The elastic constant C13, maximum zone-centre phonon frequency without LO shift, density and Young's modulus in the following table are calculated values. They were obtained with PBE+D3(BJ) in the unnamed plane-wave code for 10 crystals that contain gallium.

```
crystal,structure,C13 (GPa),"max. phonon at Γ, no LO shift (cm⁻¹)",density (g/cm³),Young's modulus (GPa)
Ga2Tl2TeSe3,P3m1,16.0,237,6.6,40.45
GaTlTeSe,P-6m2,11.7,273,6.5,34.53
GaTe,P6_3/mmc,9.6,281,5.5,42.32
Ga2TeSe,P3m1,12.2,288,5.3,44.61
GaSe,P6_3mc,10.3,303,5.0,47.47
GaSe,P6_3/mmc,9.6,303,5.0,46.83
AlGaTe2,P3m1,9.8,389,4.8,41.92
Ga2SeS,P-3m1,9.9,335,4.5,50.12
Ga3InS4,P3m1,11.1,345,4.1,51.22
GaS,P6_3/mmc,9.7,358,3.9,53.38
```

Crystals with a higher density tend to have a lower Young's modulus. One exception is Ga2TeSe, whose density of 5.3 g/cm³ is higher than the 4.8 g/cm³ of AlGaTe2, whilst its Young's modulus, 44.61 GPa, is higher than 41.92 GPa. The series GaS 53.38 GPa, GaSe (P6_3/mmc) 46.83 GPa, GaTe 42.32 GPa replaces one element by the next one down its group, and each replacement lowers the Young's modulus. Among the crystals in the table, 5 contain tellurium. Their mean Young's modulus is 40.77 GPa, compared with 49.80 GPa for all others.